For 8 single layers, the ionisation energy, electron affinity and band gap were calculated with PBEsol, using Quantum ESPRESSO 7.5. The results are given in the following table. The crystal structures had been relaxed beforehand with PBE.

| crystal | ionisation energy (eV) | electron affinity (eV) | band gap (eV) |
|---|---|---|---|
| PtSnS4 | 6.1 | 4.9 | 1.192 |
| Hf4PtSe2S8 | 6.0 | 5.0 | 0.965 |
| ZrHfTe2Se2 | 5.1 | 5.1 | 0.000 |
| Hf3Se5S | 5.7 | 5.0 | 0.684 |
| TiSe2 | 6.2 | 5.7 | 0.520 |
| CdSnCl4 | 6.8 | 3.9 | 2.959 |
| WS2 | 5.8 | 3.9 | 1.807 |
| TiSeS | 6.1 | 5.8 | 0.254 |

Of the crystals in the table, CdSnCl4 had the largest band gap, at 2.959 eV, and ZrHfTe2Se2 the smallest, at 0.000 eV. On the whole, the electron affinity decreased as the band gap increased, so that crystals with a larger band gap mostly had a smaller electron affinity. This did not hold for TiSe2 and ZrHfTe2Se2. The band gap of TiSe2, 0.520 eV, exceeded that of ZrHfTe2Se2, 0.000 eV, but the electron affinity of TiSe2 was larger, at 5.7 eV against 5.1 eV. Separating the 5 crystals that contain selenium from the others gave a mean band gap of 0.485 eV for the former and 1.986 eV for the latter.